**Computed shortest interatomic distance and width of the top valence band across crystals of three elements**

I run PBE calculations in the unnamed code for 15 crystals of three elements, and the table shows the resulting shortest interatomic distance and width of the top valence band.

```
crystal           structure  shortest distance (Å)  top valence band width (eV)
K2PtC2                P-3m1                  1.275                          1.4
BiVO4                I4_1/a                  1.736                          0.7
BaTiO3                 P4mm                  1.811                          1.4
CuCrO2                 R-3m                  1.856                          1.7
LaAlO3                 R-3c                  1.922                          0.5
MgAl2O4              spinel                  1.938                          0.3
KNbO3      cubic perovskite                  2.013                          1.1
BaSnO3     cubic perovskite                  2.088                          1.0
BaZrO3     cubic perovskite                  2.114                          0.9
CdGa2Se4                I-4                  2.455                          0.7
TlBiS2                 R-3m                  2.866                          1.7
CsPbCl3    cubic perovskite                  2.868                          2.0
Ge2Sb2Te5             P-3m1                  3.000                          0.8
CsPbBr3    cubic perovskite                  3.002                          1.7
Cs3AuS                Pm-3m                  3.339                          1.1
```

In this table, the width of the top valence band does not follow the shortest interatomic distance in any clear way. The width of the top valence band is largest for CsPbCl3, at 2.0 eV, and smallest for MgAl2O4, at 0.3 eV.